This table contains 9 point defects in crystals that contain titanium and their maximum gap near the Fermi level and change in volume per atom, each calculated with PBE in VASP 6.6.1.

| crystal | crystal structure | defect | max. gap near the Fermi level (eV) | change in volume (%) |
|---|---|---|---|---|
| SrTi2PbO6 | P4mm | Na-doped, cell of 40 atoms | 1.8 | 7.30 |
| TiSnPb2O6 | I4mm | 8.33% F | 1.3 | 3.83 |
| SrTiO3 | Imma | 16.7% F | 2.3 | 2.91 |
| MgTi2MnO6 | R3 | Sb-doped, cell of 40 atoms | 1.0 | 1.63 |
| Ti2Pt2SiGe | R3m | Sc-doped, −0.8% biaxial strain in the (0001) plane, cell of 24 atoms | 0.7 | 1.06 |
| TiSi2O6 | C222 | Ga-doped, cell of 36 atoms | 3.9 | -0.22 |
| TiSi4C5 | R3m | N-doped, cell of 40 atoms | 1.2 | -0.34 |
| TiSnO4 | I-4m2 | Ga-doped, cell of 30 atoms | 2.3 | -1.42 |
| BaTiO3 | Amm2 | 25% Ni | 1.4 | -2.33 |

At 7.30 %, the change in volume per atom of Na-doped SrTi2PbO6 is the largest in the set. That of BaTiO3 with 25% Ni, -2.33 %, is the smallest. Sorting by the change in volume per atom does not bring the maximum gap near the Fermi level into any recognizable order.